Poisson's ratio, shear modulus and formation energy: crystals that contain vanadium

Each of the 10 crystals that contain vanadium in this table has its Poisson's ratio, shear modulus and formation energy given, calculated with LDA in GPAW.

```
crystal    structure  Poisson's ratio  shear modulus (GPa)  formation energy (eV/atom)
VGa           P4/mmm           0.3395                63.86                     −0.2185
VPd           P4/mmm           0.2946               113.95                     −0.2317
VGaNi2       Heusler           0.4145                40.94                     −0.3280
VSiGe           I4mm           0.1979               130.73                     −0.3306
VRh3      Cu3Au type           0.2485               183.34                     −0.3940
ZrVC2         P4/mmm           0.2166               189.55                     −0.5179
VC         rock salt           0.2229               232.86                     −0.5195
TaVF              Cm           0.3236                67.74                     −0.9881
LaLuV2O8       I-4m2           0.3539                45.64                     −3.2942
Lu2VPO8        I-4m2           0.3244                66.28                     −3.3132
```

The shear modulus ranges from 40.94 GPa for VGaNi2 up to 232.86 GPa for VC. Crystals with a higher shear modulus mostly have a lower Poisson's ratio. VC and VSiGe go against this. VC has the higher shear modulus, 232.86 GPa to 130.73 GPa, while its Poisson's ratio of 0.2229 is higher than the 0.1979 of VSiGe.